The 10 crystals of space group I4/mmm in the table come with their density and net spin moment per atom. These are PBEsol results from Quantum ESPRESSO.

```
crystal,density (g/cm³),net moment per atom (μB)
K2MnF4,3.057,0.7
Sr2RuS2O2,5.213,0.3
Sr3Fe2Br2O5,5.233,0.7
Ba2Co2S2OF2,5.618,0.6
Ba2NiF6,5.620,0.2
Ba2Mn2Se2OF2,5.719,1.1
BaCr2As2,6.223,0.9
Fe4CoO5,6.335,1.9
Mn3Al,6.655,0.4
Mn2TlS2,7.321,0.3
```

Sorting by net spin moment per atom does not bring any clear order into the density. The 3 crystals that contain sulfur have a mean net spin moment per atom of 0.4 μB. The others average 0.8 μB. Fe4CoO5 has the largest net spin moment per atom here (1.9 μB). Ba2NiF6 has the smallest (0.2 μB).